Formation energy and volume per atom of 16 crystals of four elements, from optB88-vdW calculations in VASP 6.6.1.

```
crystal             formation energy (eV/atom)  volume per atom (Å³)
NaLiNb2O6 (R3)                         -2.7251                11.721
LiNb2AgO6 (R3)                         -2.3825                11.950
Ca2GaSbO6 (P4/mmm)                     -2.4018                12.133
KLiNb2O6 (R3)                          -2.7100                12.743
Sr2TiSnO6 (P4/mbm)                     -3.0194                12.813
Sr2TiSnO6 (P4/mcc)                     -3.0090                12.838
ScV2BrN2 (P-6m2)                       -1.1192                13.174
ZrHfSO (P-6m2)                         -2.0765                14.828
ScInCdC2 (P-4m2)                        0.7161                17.693
ScInHgC2 (P-4m2)                        0.8743                18.280
Cu2HgGeS4 (I-42m)                      -0.4001                20.534
InAuBrCl (Amm2)                        -0.5954                25.519
HgPb2SeS2 (P-3m1)                      -0.4469                25.947
Al2InSb2As (P3m1)                      -0.2323                29.703
GeSb2Te2Se2 (Pmm2)                     -0.0809                30.773
GeBi2Te2Se2 (Pmm2)                     -0.1400                32.518
```

- ScInHgC2 tops the table in formation energy with 0.8743 eV/atom, and Sr2TiSnO6 (P4/mbm) comes last with -3.0194 eV/atom.
- Mostly, a crystal with a higher formation energy also has a larger volume per atom.
- An exception is LiNb2AgO6: its formation energy is higher than that of Sr2TiSnO6 (P4/mcc) (-2.3825 eV/atom against -3.0090 eV/atom), yet its volume per atom is smaller (11.950 Å³ against 12.838 Å³).
- For the 7 crystals that contain oxygen, the mean formation energy is -2.6178 eV/atom, compared with -0.1583 eV/atom for the rest.